## Calculated minimum optical phonon frequency, transverse speed of sound, Poisson's ratio and longitudinal speed of sound of crystals of space group Cmmm

Each row of the table belongs to one of 12 crystals of space group Cmmm and gives minimum optical phonon frequency, transverse speed of sound, Poisson's ratio and longitudinal speed of sound, calculated with MEAM in LAMMPS.

```
crystal	min. optical phonon at Γ (cm⁻¹)	transverse speed of sound (km/s)	Poisson's ratio	longitudinal speed of sound (km/s)
MnCo3	41.39	2.5	0.372	5.46
Cu5Pt	102.06	2.0	0.359	4.35
MnFe2Co3	72.62	2.9	0.347	5.97
CoCu3	111.16	2.6	0.340	5.28
MnFe2Ni5	99.65	2.9	0.326	5.70
Cr5Co	93.97	3.2	0.318	6.21
MnCo2Ni5	148.23	3.1	0.309	5.87
Fe7Co	40.51	3.2	0.306	6.01
MnFe2Ni9	114.95	3.1	0.300	5.88
CoNi3	162.95	3.3	0.299	6.10
MnFe3	88.50	3.1	0.297	5.86
Cr5Ni	137.94	3.9	0.247	6.81
```

At the top of the range, Cr5Ni reaches a transverse speed of sound of 3.9 km/s. At the bottom stands Cu5Pt with 2.0 km/s. In most cases, the transverse speed of sound is higher where the longitudinal speed of sound is higher. Compare MnFe2Co3 with MnFe3: MnFe2Co3 has the higher longitudinal speed of sound, 5.97 km/s against 5.86 km/s, and still its transverse speed of sound (2.9 km/s) is lower than that of MnFe3 (3.1 km/s).